Crystals that contain selenium: calculated density and volume per atom

For 10 crystals that contain selenium, the following table gives the density and volume per atom. These values come from calculations with PBE, carried out in VASP 6.6.1. Mean atomic mass is included for comparison, but it comes from the formula and not from the calculations.

| crystal | structure | mean atomic mass (u) | density (g/cm³) | volume per atom (Å³) |
|---|---|---|---|---|
| SiSe3 | P6/mmm | 66.25 | 2.824 | 39.0 |
| Bi2Se3 | P3m1 | 130.97 | 6.807 | 31.9 |
| SbSe4 | Cmmm | 87.53 | 4.690 | 31.0 |
| ScIn2Se2 | R-3m | 86.51 | 5.178 | 27.7 |
| HfNbSe4 | P6mm | 97.88 | 5.895 | 27.6 |
| Na3YbGeSe | R3m | 65.60 | 4.162 | 26.2 |
| Zn2BeSe3 | Cm | 62.78 | 4.869 | 21.4 |
| ZnBeSe2 | P-4m2 | 58.08 | 4.735 | 20.4 |
| Si2Se | P-6m2 | 45.05 | 3.786 | 19.8 |
| Be2Se | Cm | 32.33 | 3.489 | 15.4 |

On the whole, the mean atomic mass and the volume per atom rise together: where the mean atomic mass is higher, the volume per atom is mostly larger too, with some exceptions. Compare HfNbSe4 with SiSe3: HfNbSe4 has the higher mean atomic mass, 97.88 u against 66.25 u, while its volume per atom of 27.6 Å³ is smaller than the 39.0 Å³ of SiSe3. Of all the crystals in the table, SiSe3 has the largest volume per atom, at 39.0 Å³, whereas Be2Se has the smallest volume per atom, at 15.4 Å³. SiSe3 and Na3YbGeSe have nearly the same mean atomic mass, 66.25 u and 65.60 u, yet their volume per atom differs clearly, at 39.0 Å³ and 26.2 Å³ respectively.